This table holds 12 single layers. Its columns give the in-plane Young's modulus and mean nearest-neighbour distance. All values came from PBEsol calculations in GPAW 26.7.0.

| crystal | in-plane Young's modulus (N/m) | mean nearest-neighbour distance (Å) |
|---|---|---|
| VSbC2 | 133 | 1.9911 |
| CdBi2Se4 | 82 | 2.8227 |
| SnSb2Te4 | 78 | 3.0320 |
| Ga2TeS | 66 | 2.4703 |
| SbAsTe2Se | 59 | 2.8321 |
| Ti2WTe3Se3 | 59 | 2.5817 |
| BiSbTe3 | 55 | 3.0334 |
| HfSn2Se6 | 51 | 2.6832 |
| ZnCdF4 | 44 | 2.0794 |
| ZnCl2 | 39 | 2.4453 |
| ZnCdCl4 | 33 | 2.4847 |
| ZnCdBr4 | 30 | 2.6402 |

We looked for a link between mean nearest-neighbour distance and in-plane Young's modulus. The table showed none that was clear. The in-plane Young's modulus was highest for VSbC2 (133 N/m) and lowest for ZnCdBr4 (30 N/m). The 4 crystals that contain zinc had a mean in-plane Young's modulus of 36 N/m. The others averaged 73 N/m.